Table of mean nearest-neighbour distance and density of states near the Fermi level for films that contain gold

Here we compare 12 films that contain gold. We calculate their mean nearest-neighbour distance and density of states near the Fermi level with PBEsol, using the unnamed plane-wave code.

| crystal | crystal structure | film | mean nearest-neighbour distance (Å) | DOS within 0.2 eV of the Fermi level (states/eV per atom) |
|---|---|---|---|---|
| Cu3Au(111) | Cu3Au type | 10.7 Å | 2.58 | 0.36 |
| CuAuSnSb(10-10) | – | 7 Å, Sb at the surface | 2.61 | 0.42 |
| Ga2Au(111) | antifluorite | 10.5 Å | 2.63 | 0.44 |
| AuPd2Te6(10-10) | P-31m | 12.3 Å | 2.63 | 0.52 |
| AuPt(11-20) | WC type | 6.9 Å | 2.65 | 0.75 |
| Li2AgAu2(0001) | – | 12 Å, Li at the surface | 2.65 | 0.38 |
| Sc3AuRu2(110) | P4/mmm | 9.2 Å | 2.69 | 0.68 |
| Ag4Au2Pd21(10-11) | – | 11 Å, Au at the surface | 2.69 | 1.59 |
| Au3Pd5Pt2(110) | – | 10 Å, Pt at the surface | 2.75 | 1.46 |
| AuSn2(100) | Pbca | 10.4 Å | 2.78 | 0.43 |
| Ag2Au7(110) | – | 13 Å, Ag at the surface | 2.83 | 0.28 |
| Ag8Au(110) | I4/mmm | 18.2 Å | 2.85 | 0.26 |

Across the table, the mean nearest-neighbour distance and the density of states near the Fermi level vary without a clear pattern between them.